Worked example with crystals that contain oxygen: volume per atom and formation energy

In this example, SevenNet 0.13.0 and SevenNet-0+D3(BJ) were used to calculate the volume per atom and formation energy for 6 crystals that contain oxygen, and the results are collected in the table below. Unlike the other columns, the mean atomic mass comes from the formula alone, not from the calculations.

```
crystal    structure  mean atomic mass (u)  volume per atom (Å³)  formation energy (eV/atom)
SiGeO4          Pnc2                  27.5                  8.49                       -2.20
Mg2SiO4         Pbam                  20.1                  8.80                       -2.81
LaLuAl2O6       Pmma                  46.4                 10.41                       -3.43
ZrO2        P4_2/nmc                  41.1                 11.47                       -3.41
ZrTi3O8           Cm                  30.2                 12.36                       -3.14
LaInO3          Imma                  60.3                 14.29                       -2.61
```

Looking down the column, LaInO3 has the largest volume per atom in the table (14.29 Å³), while SiGeO4 has the smallest (8.49 Å³). Next, compare volume per atom and mean atomic mass. In this table, a larger volume per atom usually goes along with a higher mean atomic mass. Not every pair follows it. Compare ZrTi3O8 and LaLuAl2O6: the volume per atom of ZrTi3O8 is 12.36 Å³, that of LaLuAl2O6 is 10.41 Å³, but for the mean atomic mass we find 30.2 u for ZrTi3O8 and 46.4 u for LaLuAl2O6, so the mean atomic mass of ZrTi3O8 is lower.